Using the unnamed code with r2SCAN, we calculated the Drude plasma energy, Fermi velocity, maximum zone-centre phonon frequency without LO shift and product of resistivity and mean free path of 12 crystals that contain ruthenium. The table summarizes the values.

| crystal | Drude plasma energy (eV) | mean Fermi velocity (×10⁵ m/s) | max. phonon at Γ, no LO shift (cm⁻¹) | resistivity × mean free path (×10⁻¹⁶ Ω m²) |
|---|---|---|---|---|
| RuMo (R-3m) | 8.743 | 5.857 | 156 | 4.705 |
| Ru2WMo (P4/mmm) | 8.696 | 5.386 | 216 | 4.565 |
| NiRu (R-3m) | 7.710 | 4.064 | 237 | 4.707 |
| PtRu (P4/nmm) | 7.638 | 5.652 | 242 | 5.551 |
| CuRu (WC type) | 7.355 | 3.723 | 256 | 4.738 |
| AgRu (R-3m) | 7.295 | 3.748 | 217 | 5.149 |
| NbCo2Ru (P4/mmm) | 5.347 | 3.547 | 237 | 7.280 |
| AlAgPtRu (F-43m) | 5.182 | 3.786 | 251 | 7.796 |
| Al2NiRu (P4/mmm) | 5.015 | 5.508 | 392 | 12.709 |
| TaRuWMo (F-43m) | 4.782 | 4.179 | 241 | 10.113 |
| AlRu2Mo (Heusler) | 3.877 | 2.556 | 318 | 10.685 |
| TaVRuW (F-43m) | 3.239 | 3.202 | 283 | 23.749 |

The maximum zone-centre phonon frequency without LO shift ranges from 156 cm⁻¹ for RuMo to 392 cm⁻¹ for Al2NiRu. The maximum zone-centre phonon frequency without LO shift and the product of resistivity and mean free path mostly move in the same direction. A crystal with a higher maximum zone-centre phonon frequency without LO shift usually also has a larger product of resistivity and mean free path. Compare CuRu and NbCo2Ru: the maximum zone-centre phonon frequency without LO shift is higher for CuRu (256 cm⁻¹ as opposed to 237 cm⁻¹), yet the product of resistivity and mean free path of CuRu is smaller, at 4.738 ×10⁻¹⁶ Ω m² against 7.280 ×10⁻¹⁶ Ω m². The 3 crystals that contain aluminium have a mean maximum zone-centre phonon frequency without LO shift of 320 cm⁻¹. For the others, the mean is 232 cm⁻¹.